The table lists the minimum direct gaps of 7 crystals that contain scandium, calculated with LAK in VASP. Structural relaxation preceded these calculations and used PBE. No calculation is needed for the mean atomic mass, which the formula fixes.

```
crystal      structure  mean atomic mass (u)  minimum direct gap (eV)
ScAl3B2N6         P3m1                  19.3                    3.635
YScAl2N4          Pmm2                  30.5                    1.609
Sc2Al3InN6        C2/m                  30.8                    2.884
LaScAl2O6         P3m1                  33.4                    3.814
YScO3         P6_3/mmc                  36.4                    3.869
YScTa2O8            C2                  52.0                    4.622
Sc2GeTe2Se2       Imm2                  82.2                    0.859
```

At 4.622 eV, the minimum direct gap of YScTa2O8 is the largest in the table. That of Sc2GeTe2Se2, at 0.859 eV, is the smallest. The mean atomic mass does not follow the minimum direct gap in any clear way here. Crystals that contain oxygen, 3 in number, average 4.102 eV in minimum direct gap. The remaining ones average 2.247 eV. Such calculations leave open whether all of these crystals can be made. Several are known only on paper.